Crystals that contain potassium: calculated elastic constant C33, mean nearest-neighbour distance, elastic constant C12 and Poisson's ratio

For 10 crystals that contain potassium, the elastic constant C33, mean nearest-neighbour distance, elastic constant C12 and Poisson's ratio given below were obtained from PET-OMAD-S calculations performed in UPET.

```
crystal  structure  C33 (GPa)  mean nearest-neighbour distance (Å)  C12 (GPa)  Poisson's ratio
K2W3O9       P-3m1      336.5                                2.049      119.2           0.2559
KNbO3          R3m      223.6                                2.072       89.9           0.3437
K2PtC2       P-3m1      348.5                                2.093       19.4           0.3027
KCuP      P6_3/mmc       59.2                                2.619       73.0           0.3249
K4BeP2        R-3m       45.2                                2.720       12.1           0.3470
KIn6Cu4      P-6m2       82.5                                2.743       41.0           0.3064
KSnP        P6_3mc       49.3                                2.810       20.5           0.2564
KGeSb       P6_3mc       44.2                                2.951       15.6           0.2580
K4CdBi2       R-3m       23.8                                3.242        6.0           0.2938
K3Bi      P6_3/mmc       23.5                                3.566        8.5           0.2524
```

Crystals with a larger mean nearest-neighbour distance tend to have a lower elastic constant C33. K2PtC2 and K2W3O9 depart from this tendency. K2PtC2 has the larger mean nearest-neighbour distance (2.093 Å against 2.049 Å), yet its elastic constant C33 (348.5 GPa) is higher than that of K2W3O9 (336.5 GPa). Among the entries, the highest elastic constant C33 belongs to K2PtC2, at 348.5 GPa, and the lowest to K3Bi, at 23.5 GPa.